Calculations with PBE+U in VASP gave the formation energy and volume per atom shown here. The set covers 7 crystals of space group Pnma. Mean atomic mass is a property of the formula, not an output of the calculations.

\begin{tabular}{lrrr}
\hline
crystal & formation energy (eV/atom) & mean atomic mass (u) & volume per atom (Å³) \\
\hline
TlNiO3 & -0.97 & 62.2 & 11.3 \\
NdNiO3 & -2.44 & 50.2 & 11.6 \\
GdNiO3 & -2.45 & 52.8 & 11.3 \\
Gd2In3Ru2 & -0.28 & 123.0 & 22.4 \\
NaMnF3 & -2.98 & 27.0 & 13.3 \\
NaVF5 & -3.09 & 24.1 & 15.0 \\
TmVO3 & -3.32 & 53.6 & 11.4 \\
\hline
\end{tabular}

Mean volume per atom: 11.4 Å³ for the 4 crystals that contain oxygen, 16.9 Å³ for the others. Plotted against the mean atomic mass, the volume per atom shows no clear pattern.